Band gap and electron affinity of sheets that contain iodine

Calculations with HSE06@PBE in GPAW provide the band gap and electron affinity of the 13 sheets that contain iodine compiled below. Structural relaxation preceded the calculations and was carried out with r2SCAN+D3(BJ).

\begin{tabular}{lrrr}
\hline
crystal & form & band gap (eV) & electron affinity (eV) \\
\hline
LaIO & 2 layers & 5.27 & 1.87 \\
LaI3 & single layer & 5.14 & 2.26 \\
Mg4I5Br3 & single layer & 4.72 & 2.33 \\
MgI2 & 4 layers & 4.56 & 2.40 \\
ZnI2 & 2 layers & 3.57 & 3.02 \\
BiI3 & single layer & 3.29 & 3.69 \\
CdI2 & 3 layers & 3.14 & 3.71 \\
Cd2I3Cl & 2 layers & 2.96 & 3.93 \\
PbI2 & 4 layers & 2.95 & 3.68 \\
SbI3 & 2 layers & 2.73 & 3.69 \\
HgI2 & 3 layers & 2.31 & 4.29 \\
NbI2O & single layer & 1.71 & 3.80 \\
SnPbI6 & 2 layers & 1.45 & 5.15 \\
\hline
\end{tabular}

The smallest band gap in the table is that of SnPbI6 (1.45 eV), and the largest band gap is that of LaIO (5.27 eV). The data show a tendency for the band gap to be smaller in crystals whose electron affinity is larger. Comparing CdI2 with PbI2 gives a counterexample. The electron affinity of CdI2 (3.71 eV) exceeds that of PbI2 (3.68 eV), while the band gap of CdI2 (3.14 eV) is larger than that of PbI2 (2.95 eV).